This table holds mean nearest-neighbour distance and surface energy for 16 films that contain tantalum, each obtained from CHGNet 0.3.0 calculations run in the chgnet package.

```
crystal        crystal structure    film  mean nearest-neighbour distance (Å)  surface energy (J/m²)
TaVO5(010)                P2_1/m   9.3 Å                                1.801                    0.4
TaVCdO6(010)                  Cm   3.7 Å                                1.843                    0.4
TaAlO4(001)                 P2/c   9.8 Å                                1.874                    1.1
TaNbO5(100)               Pmn2_1   5.8 Å                                1.882                    0.5
LiTaO3(11-20)                R3c   7.7 Å                                1.922                    1.0
Ta2O5(010)                  Cmmm  19.5 Å                                1.946                    0.5
LaTaO4(010)               Cmc2_1  14.7 Å                                2.030                    0.6
Ta2N(10-10)                P-31m  13.7 Å                                2.131                    1.6
TaC(001)               rock salt   6.7 Å                                2.194                    0.7
TiTaCoRu(110)               P4mm   4.3 Å                                2.465                    1.2
TaSi2(001)                I4/mmm  16.3 Å                                2.638                    0.7
Ta3SiGe5(001)                 C2  13.5 Å                                2.641                    0.7
TaGe2(0001)               P6_222  13.6 Å                                2.668                    0.7
TaPt3(100)                  Pmmn   9.1 Å                                2.689                    0.8
TiTaAl8(110)                P2/m   7.6 Å                                2.697                    0.9
TaTe4(110)                P4/mcc   9.2 Å                                2.850                    0.0
```

The surface energy ranges from 0.0 J/m² for TaTe4(110) to 1.6 J/m² for Ta2N(10-10). Knowing the mean nearest-neighbour distance of an entry says little about its surface energy in this table. TaVCdO6(010): mean nearest-neighbour distance 1.843 Å, surface energy 0.4 J/m². TaAlO4(001): mean nearest-neighbour distance 1.874 Å, surface energy 1.1 J/m². Close in mean nearest-neighbour distance, far apart in surface energy.